### Volume per atom and maximum atomic spin moment of crystals of three elements

The table holds 11 crystals of three elements. It lists their volume per atom and maximum atomic spin moment. GPAW 26.7.0 was used to compute these with PBE. Unlike the other values, the mean atomic mass is not computed. It comes from the formula alone.

| crystal | structure | volume per atom (Å³) | max. spin moment of an atom (μB) | mean atomic mass (u) |
|---|---|---|---|---|
| CoNiPt2 | Cmmm | 13.48 | 1.9 | 126.9 |
| MnNi5Pt6 | P4/mmm | 13.65 | 3.6 | 126.6 |
| Ru4GePb | P-6 | 16.27 | 0.3 | 114.0 |
| CeIn2As2 | P-3m1 | 26.65 | 0.9 | 103.9 |
| Fe5CuSe6 | R-3 | 16.09 | 2.6 | 68.0 |
| Zn2Fe3Ni5 | P4/mmm | 11.65 | 2.7 | 59.2 |
| Fe2CoCu | Pmmm | 11.69 | 2.6 | 58.5 |
| AlFeCo2 | Heusler | 11.64 | 2.7 | 50.2 |
| Mn2ZnO4 | Imma | 10.90 | 4.1 | 34.2 |
| MnAs2O6 | P-31m | 10.93 | 4.4 | 33.4 |
| FeCoO3 | R-3 | 9.41 | 3.3 | 32.6 |

The largest volume per atom belongs to CeIn2As2, with 26.65 Å³. The smallest belongs to FeCoO3, with 9.41 Å³. The mean atomic mass mostly grows with the volume per atom. A few crystals may break this pattern. An exception: CeIn2As2 has a volume per atom of 26.65 Å³, above the 13.48 Å³ of CoNiPt2. Its mean atomic mass, 103.9 u, is lower than the 126.9 u of CoNiPt2. 3 crystals contain oxygen. Their mean volume per atom is 10.41 Å³. The mean for the others is 15.14 Å³. Ru4GePb and Fe5CuSe6 have nearly the same volume per atom, 16.27 Å³ and 16.09 Å³. Their mean atomic mass differs clearly, 114.0 u against 68.0 u.

Measured volumes are usually slightly smaller than those from PBE. Measured densities are correspondingly slightly higher.